This file covers 10 point defects in crystals that contain cadmium. Their change in volume per atom, distance to the site's neighbours and maximum gap near the Fermi level are results of calculations with PBEsol in VASP, not measured values.

\begin{tabular}{lrrrrr}
\hline
crystal & crystal structure & defect & change in volume (\%) & mean distance to neighbours (Å) & max. gap near the Fermi level (eV) \\
\hline
ZnCd5Se2S4 & Cm & Br-doped, cell of 24 atoms & 3.39 & 2.821 & 0.8 \\
Zn5CdS6 & P3m1 & Br-doped, cell of 36 atoms & 2.80 & 2.692 & 1.3 \\
CaCdC2O6 & R-3 & Si-doped, cell of 40 atoms & 1.73 & 1.575 & 3.2 \\
MgTi2CdO6 & R3 & Ta-doped, cell of 40 atoms & 1.28 & 1.996 & 3.2 \\
CdS2 & Pa-3 & 6.25\% Cl & 0.85 & 2.638 & 1.1 \\
CdCO3 & R-3c & 25\% B & 0.11 & 1.368 & 2.6 \\
BeCd2Te3 & P3m1 & Bi-doped, cell of 24 atoms & -0.16 & 2.658 & 1.0 \\
HfCdO3 & R3c & Ta-doped, cell of 30 atoms & -0.29 & 2.002 & 2.2 \\
Cd5Se2S3 & I-4m2 & 10\% Ag & -1.20 & 2.527 & 0.6 \\
MgZn2Cd2Te5 & Imm2 & 10\% As & -2.52 & 2.507 & 0.9 \\
\hline
\end{tabular}

Of the crystals listed, 4 contain oxygen. Their mean maximum gap near the Fermi level is 2.8 eV, against 1.0 eV for the remainder. Across the table, the maximum gap near the Fermi level mostly falls as the distance to the site's neighbours rises, though not in every case. Br-doped Zn5CdS6 and Cd5Se2S3 with 10% Ag run against the tendency: with a distance to the site's neighbours of 2.692 Å against 2.527 Å, Br-doped Zn5CdS6 has the larger distance to the site's neighbours, whereas its maximum gap near the Fermi level, 1.3 eV against 0.6 eV, is larger.